### Computed volume per atom, formation energy, density and effective electron mass for crystals that contain lanthanum

We ran LDA calculations in Quantum ESPRESSO 7.5 for 7 crystals that contain lanthanum. The table shows the resulting volume per atom, formation energy, density and effective electron mass.

| crystal | structure | volume per atom (Å³) | formation energy (eV/atom) | density (g/cm³) | electron mass (mₑ) |
|---|---|---|---|---|---|
| LaYAl2O6 | P4/mmm | 10.10 | -3.679 | 6.2 | 0.48 |
| La2Hf3Ag2O10 | I4/mmm | 13.53 | -3.095 | 8.6 | 0.61 |
| LaInO3 | P3m1 | 13.82 | -2.690 | 7.3 | 0.28 |
| LaYSc2O6 | Cm | 12.65 | -3.820 | 5.4 | 1.36 |
| La2AsN | P3m1 | 27.65 | -1.085 | 5.5 | 0.32 |
| La2Ti3Ag2O10 | I4/mmm | 11.80 | -2.991 | 6.6 | 0.56 |
| KLaTi2O6 | P4/mmm | 11.47 | -3.468 | 5.4 | 0.57 |

In most cases, the crystal with the larger effective electron mass has the lower formation energy. Compare La2Hf3Ag2O10 and LaYAl2O6. La2Hf3Ag2O10 has a larger effective electron mass (0.61 mₑ, against 0.48 mₑ for LaYAl2O6), but a higher formation energy (-3.095 eV/atom, against -3.679 eV/atom). LaYSc2O6 has the largest effective electron mass, at 1.36 mₑ. LaInO3 has the smallest effective electron mass, at 0.28 mₑ.